This table collects the maximum shift of a host atom and defect formation energy of 14 point defects in crystals that contain oxygen. The values come from SevenNet-0+D3(BJ) calculations carried out in SevenNet.

| crystal | crystal structure | defect | max. shift of a host atom (Å) | defect formation energy (eV) |
|---|---|---|---|---|
| YNbO4 | P2_1 | Cu interstitial, cell of 25 atoms | 0.339 | 2.8 |
| Sr2Ta2O7 | Fd-3m | O vacancy (next to 4 Sr), cell of 43 atoms | 0.079 | 4.8 |
| AlInO3 | P6_3/mmc | Al vacancy, cell of 29 atoms | 0.296 | 11.5 |
| SiGeSn2O8 | Cmm2 | Sn vacancy (site 1 of 2), cell of 23 atoms | 0.104 | 10.9 |
| ZrHfO4 | I4_1/a | Zr vacancy, cell of 23 atoms | 0.350 | 15.6 |
| SiO2 | I-4m2 | O vacancy (site 1 of 3), cell of 29 atoms | 0.266 | 5.8 |
| MgZnAl2Ga2O8 | Imm2 | O vacancy (next to 2 Al, 1 Ga and 1 Mg), cell of 27 atoms | 0.658 | 7.0 |
| Si2GeO6 | C2 | O vacancy (site 3 of 3), cell of 35 atoms | 0.427 | 4.6 |
| Si2N2O | Cmc2_1 | O vacancy, cell of 29 atoms | 0.296 | 6.7 |
| TiSiO4 | Cmmm | O vacancy (next to 1 Si and 2 Ti), cell of 23 atoms | 0.269 | 4.7 |
| ZrHfGe2O8 | I-4 | Zr-on-Ge antisite (site 2 of 2), cell of 24 atoms | 0.206 | −4.1 |
| Zn5CdO6 | P3m1 | O vacancy (site 1 of 6), cell of 35 atoms | 0.524 | 3.9 |
| CdAl2O4 | spinel | H interstitial, cell of 29 atoms | 0.442 | 1.6 |
| Mg2Zn5O7 | R3m | Zn-on-Mg antisite (site 1 of 2), cell of 42 atoms | 0.039 | 2.5 |

Of all entries, the O vacancy in MgZnAl2Ga2O8 has the largest maximum shift of a host atom, at 0.658 Å. The Zn-on-Mg antisite in Mg2Zn5O7 has the smallest, at 0.039 Å. Within this set, the defect formation energy does not follow the maximum shift of a host atom in any recognizable way. Averaged over the 3 crystals that contain aluminium, the maximum shift of a host atom is 0.465 Å. The remaining crystals average 0.264 Å. The defects carry no charge. Atoms removed or added are exchanged with the pure elements.